Calculated maximum atomic spin moment, work function and surface energy of films that contain iron

The table lists the maximum atomic spin moment, work function and surface energy of 10 films that contain iron, calculated with PBEsol in Quantum ESPRESSO.

| crystal | crystal structure | film | max. spin moment of an atom (μB) | work function (eV) | surface energy (J/m²) |
|---|---|---|---|---|---|
| FeCo2Ge(110) | Heusler | 6.0 Å | 2.865 | 4.86 | 1.959 |
| FeCo5(11-20) | P-6m2 | 4.9 Å | 2.861 | 4.48 | 2.842 |
| FeSiGe(010) | Ima2 | 5.7 Å | 1.092 | 4.66 | 1.753 |
| CrFeTe2(11-20) | P-3m1 | 6.0 Å | 3.004 | 4.43 | 0.944 |
| GaFe2Co3(110) | P4/mmm | 6.0 Å | 2.799 | 4.92 | 2.308 |
| Na2CdFeAs2(001) | P-4m2 | 7.2 Å | 2.982 | 2.32 | 0.237 |
| FeNi3(100) | Pmmn | 6.0 Å | 2.893 | 5.16 | 2.380 |
| MnFeNi2(110) | Pmmm | 8.1 Å | 3.342 | 4.85 | 2.451 |
| FeTe(11-20) | NiAs type | 6.0 Å | 2.061 | 4.53 | 0.963 |
| MgFeF4(010) | Cmmm | 10.3 Å | 3.412 | 4.47 | 0.621 |

The surface energy tended to be higher where the work function was larger, with some exceptions. The trend was broken by FeCo2Ge(110) and FeCo5(11-20): although the work function was larger for FeCo2Ge(110) (4.86 eV) than for FeCo5(11-20) (4.48 eV), the surface energy of FeCo2Ge(110) was lower, at 1.959 J/m² against 2.842 J/m².